# Zinc-doped crystals: maximum gap near the Fermi level and substitution energy

These are calculated values, not measured ones: maximum gap near the Fermi level and substitution energy for 12 zinc-doped crystals, computed with PBEsol using the unnamed code.

```
crystal     crystal structure                                                                  defect  max. gap near the Fermi level (eV)  substitution energy (eV)
InCuO2                   C2/m  Zn-doped, +0.75% biaxial strain in the (11-20) plane, cell of 36 atoms                                 0.2                    -0.395
Cd2TeSe                  P3m1                                              Zn-doped, cell of 32 atoms                                 0.2                    -0.122
Ga3InCu4O8               P2/m                                              Zn-doped, cell of 32 atoms                                 0.3                     0.147
AlAgHg2S4               I-42m                                              Zn-doped, cell of 40 atoms                                 0.5                    -0.349
GaIn3AsP3                  Cm                                              Zn-doped, cell of 32 atoms                                 0.5                     0.521
BaSi2                    Pnma                                              Zn-doped, cell of 48 atoms                                 0.6                     1.115
AlAgTe2                 I-42d                                              Zn-doped, cell of 32 atoms                                 1.0                     0.762
GaAlAs2                    Cm                                              Zn-doped, cell of 36 atoms                                 1.0                     0.866
Al3Ga2InP6                 Cm                                              Zn-doped, cell of 36 atoms                                 1.3                     1.090
GaIn5S6                     –                                       Zn-doped, sheet, cell of 36 atoms                                 1.5                     0.960
LiHS                     Ama2                                              Zn-doped, cell of 48 atoms                                 3.1                     3.096
ZrO2                 P4_2/nmc                                              Zn-doped, cell of 24 atoms                                 3.8                    10.420
```

There is a tendency for the maximum gap near the Fermi level to be larger where the substitution energy is higher. Zn-doped BaSi2 has a higher substitution energy than Zn-doped GaIn5S6 (1.115 eV vs. 0.960 eV), yet the maximum gap near the Fermi level of Zn-doped BaSi2 is smaller: 0.6 eV vs. 1.5 eV.

Only neutral defects are considered, with the pure elements as the source and sink of atoms.